Crystals of space group P2/m: density and mean nearest-neighbour distance

We calculated the density and mean nearest-neighbour distance of 7 crystals of space group P2/m. The method was r2SCAN, and the program was VASP. The mean atomic mass is derived from the formula of each crystal. It is not an output of the calculations.

| crystal | mean atomic mass (u) | density (g/cm³) | mean nearest-neighbour distance (Å) |
|---|---|---|---|
| Hg6Te5Se | 160.04 | 9.1 | 2.82 |
| TaMoAs4 | 96.10 | 9.1 | 2.58 |
| HfTaC2 | 95.87 | 13.6 | 2.26 |
| NaSbTeSe | 87.83 | 5.0 | 3.00 |
| NbCuBr2F | 67.05 | 5.4 | 2.35 |
| VMo3N4 | 49.35 | 8.5 | 2.12 |
| InAlN2 | 42.45 | 6.7 | 2.13 |

Sorting by mean nearest-neighbour distance roughly sorts the crystals by mean atomic mass as well. Where the mean nearest-neighbour distance is larger, the mean atomic mass is usually higher. Compare NaSbTeSe with TaMoAs4. The mean nearest-neighbour distance is 3.00 Å for NaSbTeSe and 2.58 Å for TaMoAs4. The mean atomic mass, however, is 87.83 u for NaSbTeSe and 96.10 u for TaMoAs4, so that of NaSbTeSe is lower. Of all crystals listed, NaSbTeSe has the largest mean nearest-neighbour distance (3.00 Å). VMo3N4 has the smallest mean nearest-neighbour distance (2.12 Å).